Computed density of states near the Fermi level and work function of selected films with (001) faces

Below are the density of states near the Fermi level and work function of 10 films with (001) faces. All values were calculated with revPBE in PySCF. The calculations used crystal structures that had been relaxed beforehand with PBEsol.

\begin{tabular}{lrrrr}
\hline
crystal & crystal structure & film & DOS within 0.2 eV of the Fermi level (states/eV per atom) & work function (eV) \\
\hline
TaSi2(001) & I4/mmm & 4.1 Å & 0.744 & 4.5 \\
W2MoSi6(001) & Fmmm & 6.8 Å & 0.688 & 4.4 \\
Ta(001) & Pm-3n & 3.3 Å & 1.868 & 4.2 \\
Al4Cu(001) & Immm & 14.0 Å & 0.424 & 3.9 \\
TaC(001) & rock salt & 11.1 Å & 0.315 & 3.5 \\
LaAs(001) & rock salt & 15.3 Å & 0.074 & 3.5 \\
ScN(001) & rock salt & 11.2 Å & 0.015 & 3.4 \\
Hf2Ta3C5(001) & – & 11 Å, Hf at the surface & 0.312 & 3.1 \\
Y(001) & fcc & 5.0 Å & 2.812 & 2.6 \\
SmS(001) & rock salt & 5.7 Å & 2.500 & 2.0 \\
\hline
\end{tabular}

Among these crystals, the density of states near the Fermi level is highest for Y(001) (2.812 states/eV per atom) and lowest for ScN(001) (0.015 states/eV per atom). No clear connection between the work function and the density of states near the Fermi level can be seen in this table.